This table covers 20 crystals that contain titanium. For each crystal it gives Debye temperature and volume per atom. The values come from MACE-MPA-0+D3(BJ) calculations run in MACE 0.3.16.

```
crystal	structure	elastic Debye temperature (K)	volume per atom (Å³)
Mg4HfTiSe8	P222_1	215.6	23.820
ZrHfTi2Se8	Pm	262.5	21.241
TiPtSe2S2	P2/m	218.9	19.532
ZrTiNi2Ge2	P-4m2	433.0	15.557
Ti4Co4SbAs3	P-43m	457.8	15.089
Ba3Zr2TiO9	P-3m1	527.7	14.359
ZrTiPb2O6	Cm	289.6	13.991
Ti2SnPbO6	I4mm	316.0	13.921
TiNiSi	half-Heusler	518.6	13.897
Ba3HfTi2O9	Amm2	490.7	13.726
BaSrZrTiO6	F-43m	567.4	13.594
Hf2TiSnO8	P2	370.6	13.379
Hf2TiVO8	Cm	370.5	13.371
Sr2ZrTiO6	Amm2	482.6	13.283
SrSc2TiO6	Imm2	462.7	12.468
BaCaTi2O6	P4mm	472.5	12.408
SrTiO3	R3m	559.7	12.065
Ce2TiO6	P-3m1	475.1	11.991
HfTi2SnO8	Imm2	569.1	11.487
TiSiO4	Pmmm	931.6	9.215
```

As a rule, the Debye temperature is lower in crystals whose volume per atom is larger. Compare Ba3Zr2TiO9 with Hf2TiVO8. The volume per atom is 14.359 Å³ for Ba3Zr2TiO9 and 13.371 Å³ for Hf2TiVO8, so it is larger for Ba3Zr2TiO9. The Debye temperature is 527.7 K for Ba3Zr2TiO9 and 370.5 K for Hf2TiVO8, which is higher for Ba3Zr2TiO9. The comparison of BaSrZrTiO6 with Ce2TiO6 gives another exception. BaSrZrTiO6 reaches the larger volume per atom of the two, with 13.594 Å³ for BaSrZrTiO6 and 11.991 Å³ for Ce2TiO6. For Debye temperature, the value of BaSrZrTiO6 is higher, with 567.4 K for BaSrZrTiO6 and 475.1 K for Ce2TiO6. The 3 crystals that contain selenium have a mean Debye temperature of 232.3 K. The other crystals have a mean Debye temperature of 488.0 K. The Debye temperature is highest for TiSiO4 (931.6 K) and lowest for Mg4HfTiSe8 (215.6 K).